We calculated density of states near the Fermi level and work function for 6 films that contain bismuth. The method was PBE, and the program was GPAW.

```
crystal	crystal structure	film	DOS within 0.2 eV of the Fermi level (states/eV per atom)	work function (eV)
BaHfBiSb(11-20)	R3m	6.6 Å	0.8	3.3
Ba4BiSb(100)	I4mm	10.7 Å	0.7	2.2
NiPdBi2(11-20)	P-3m1	4.3 Å	0.6	3.8
In2Ni3Bi2(001)	C2/m	15.7 Å	0.5	3.9
PdBiSb(110)	P-1	9.4 Å	0.5	3.8
GeBi(11-20)	–	9 Å, Ge at the surface	0.4	4.3
```

The density of states near the Fermi level and the work function tend to move in opposite directions. BaHfBiSb(11-20) and Ba4BiSb(100) go against the tendency. The density of states near the Fermi level is higher for BaHfBiSb(11-20), at 0.8 states/eV per atom against 0.7 states/eV per atom. Its work function is still larger, at 3.3 eV against 2.2 eV. For the 3 crystals that contain antimony, the mean density of states near the Fermi level is 0.7 states/eV per atom. For the rest it is 0.5 states/eV per atom.